## Computed gap between filled and empty levels and substitution energy across point defects in crystals that contain fluorine

Below are 10 point defects in crystals that contain fluorine with their gap between filled and empty levels and substitution energy, each calculated in the unnamed plane-wave code using r2SCAN.

| crystal | crystal structure | defect | gap between filled and empty levels (eV) | substitution energy (eV) |
|---|---|---|---|---|
| Li2TiF6 | P4_2/mnm | Bi-doped, cell of 36 atoms | 0.35 | 8.2 |
| MgF2 | rutile | S-doped, cell of 24 atoms | 1.53 | 7.0 |
| BaMgF4 | Cmc2_1 | Cu-doped, cell of 24 atoms | 1.56 | 5.9 |
| CaF2 | fluorite | Hf-doped, cell of 24 atoms | 0.25 | 5.4 |
| NaLi4F5 | I4/mmm | Zn-doped, cell of 50 atoms | 0.83 | 5.3 |
| MgInAg2F7 | Imma | Hg-doped, cell of 44 atoms | 0.00 | 5.1 |
| LiF | rock salt | O-doped, cell of 54 atoms | 0.00 | 5.0 |
| ZrSeF2 | P4/mmm | Nb-doped, cell of 32 atoms | 0.35 | 3.1 |
| KZnF3 | cubic perovskite | Cd-doped, cell of 40 atoms | 4.40 | 0.9 |
| Li4Co3OF8 | Cm | Mn-doped, cell of 48 atoms | 0.07 | -1.2 |

Knowing the gap between filled and empty levels of a crystal here says little about its substitution energy. The defect energies use the pure elements as the source and sink of atoms. The defects themselves are neutral.